## Crystals of space group R3 that contain sulfur and their calculated mean nearest-neighbour distance, transverse speed of sound and elastic constant C13

We computed the mean nearest-neighbour distance, transverse speed of sound and elastic constant C13 of 7 crystals of space group R3 that contain sulfur with SevenNet-l3i5 in SevenNet 0.13.0. The values are listed below.

| crystal | mean nearest-neighbour distance (Å) | transverse speed of sound (km/s) | C13 (GPa) |
|---|---|---|---|
| Mg3Al2S6 | 2.31 | 3.02 | 25 |
| Al2GaInS6 | 2.43 | 2.82 | 53 |
| ScAlGaInS6 | 2.46 | 2.78 | 55 |
| Al3GaIn4S12 | 2.45 | 2.41 | 47 |
| Zn6Se5S | 2.44 | 2.14 | 36 |
| Cd6Se5S | 2.64 | 1.63 | 33 |
| Hg6Se5S | 2.66 | 1.26 | 31 |

The largest mean nearest-neighbour distance in the table belongs to Hg6Se5S, with 2.66 Å, and the smallest mean nearest-neighbour distance to Mg3Al2S6, with 2.31 Å. Looking down the table, one sees that the transverse speed of sound mostly runs opposite to the mean nearest-neighbour distance: crystals with a larger mean nearest-neighbour distance usually have a lower transverse speed of sound. ScAlGaInS6 is an exception to this trend: its mean nearest-neighbour distance is larger than that of Zn6Se5S (2.46 Å against 2.44 Å), yet its transverse speed of sound is higher (2.78 km/s against 2.14 km/s). Consider Zn6Se5S 2.44 Å, Cd6Se5S 2.64 Å, Hg6Se5S 2.66 Å. Here one element is exchanged for the one below it in the same group, and each exchange raises the mean nearest-neighbour distance.